Here 6 crystals of space group P-6m2 that contain sulfur are compared by their density, volume per atom, minimum optical phonon frequency and elastic constant C33, each value calculated with rVV10 as implemented in the unnamed plane-wave code.

| crystal | density (g/cm³) | volume per atom (Å³) | min. optical phonon at Γ (cm⁻¹) | C33 (GPa) |
|---|---|---|---|---|
| ReSeS | 8.322 | 19.8 | 24 | 60.2 |
| TaMoS4 | 5.807 | 19.3 | 23 | 58.9 |
| TaNbS4 | 5.624 | 19.8 | 29 | 51.3 |
| TaSbS4 | 5.466 | 21.8 | 19 | 47.1 |
| HfMoS4 | 5.449 | 20.5 | 22 | 51.6 |
| NbSbS4 | 4.350 | 21.8 | 20 | 45.3 |

Reading down the column, TaNbS4 has the highest minimum optical phonon frequency, 29 cm⁻¹, and TaSbS4 the lowest, 19 cm⁻¹. If the rows are compared pairwise, the one with the higher minimum optical phonon frequency usually has the smaller volume per atom. TaNbS4 runs against this trend. Its minimum optical phonon frequency is higher than that of TaMoS4 (29 cm⁻¹ against 23 cm⁻¹), yet its volume per atom is larger (19.8 Å³ against 19.3 Å³).